Comparison of shear modulus and formation energy across crystals of space group R-3c

Each row gives the calculated shear modulus and formation energy for one of 8 crystals of space group R-3c. The calculations used PBEsol, run in the unnamed code.

```
crystal  shear modulus (GPa)  formation energy (eV/atom)
Al2O3                 153.18                       -3.10
AlInO3                 73.78                       -2.28
Ga2O3                  95.84                       -1.93
LiOsO3                 89.46                       -1.41
In2S3                  25.21                       -0.59
In2O3                  63.07                       -1.62
Ti2O3                  89.76                       -3.01
Zr3C2                  83.04                       -0.70
```

No crystal in the table exceeds the shear modulus of Al2O3, which is 153.18 GPa. None falls below that of In2S3, which is 25.21 GPa. The formation energy and the shear modulus broadly move in opposite directions across the table. Compare LiOsO3 and AlInO3. The formation energy is higher for LiOsO3 (-1.41 eV/atom) than for AlInO3 (-2.28 eV/atom), while the shear modulus is higher for LiOsO3 (89.46 GPa) than for AlInO3 (73.78 GPa). A further exception is Zr3C2, which has a higher formation energy than In2O3 (-0.70 eV/atom against -1.62 eV/atom), yet its shear modulus is higher: 83.04 GPa against 63.07 GPa. Down the group, the shear modulus falls at every step: Al2O3 153.18 GPa, Ga2O3 95.84 GPa, In2O3 63.07 GPa. Dividing the table by whether the crystals contain indium gives 3 crystals with a mean shear modulus of 54.02 GPa and a remainder with a mean of 102.26 GPa.